I computed distance to the site's neighbours and substitution energy for 10 point defects in crystals that contain arsenic with PBEsol, using the unnamed plane-wave code. The results are in the table.

```
crystal      crystal structure                      defect  mean distance to neighbours (Å)  substitution energy (eV)
RbCd4As3                  R-3m  Se-doped, cell of 32 atoms                            2.985                    -0.340
MnCrAs                  P4/nmm   V-doped, cell of 24 atoms                            2.598                    -0.467
ThSc3As4                 Pm-3m  Sr-doped, cell of 32 atoms                            2.816                     0.920
As                        R-3m  Te-doped, cell of 32 atoms                            2.799                     0.592
NiPtAs4                 P2_1/c  Sn-doped, cell of 24 atoms                            2.564                     0.512
Cu3AsS4                  I-42m   P-doped, cell of 32 atoms                            2.117                    -0.550
Ba2Mn3As2O2              I-4m2  Te-doped, cell of 36 atoms                            2.631                     0.472
BaCu2As2                I4/mmm  Pd-doped, cell of 25 atoms                            2.503                    -0.568
Sr2As                   I4/mmm  Ge-doped, cell of 30 atoms                            3.308                     1.103
BeCdSn2As4               I-42m  Mg-doped, cell of 40 atoms                            2.548                    -0.169
```

Ge-doped Sr2As has the largest distance to the site's neighbours in the table, 3.308 Å. P-doped Cu3AsS4 has the smallest, 2.117 Å. Crystals with a higher substitution energy mostly have a larger distance to the site's neighbours too. One exception: Sn-doped NiPtAs4 has a higher substitution energy than Se-doped RbCd4As3, 0.512 eV against -0.340 eV, but its distance to the site's neighbours is smaller, 2.564 Å against 2.985 Å. The defects are neutral, and their energies are for atoms exchanged with the pure elements.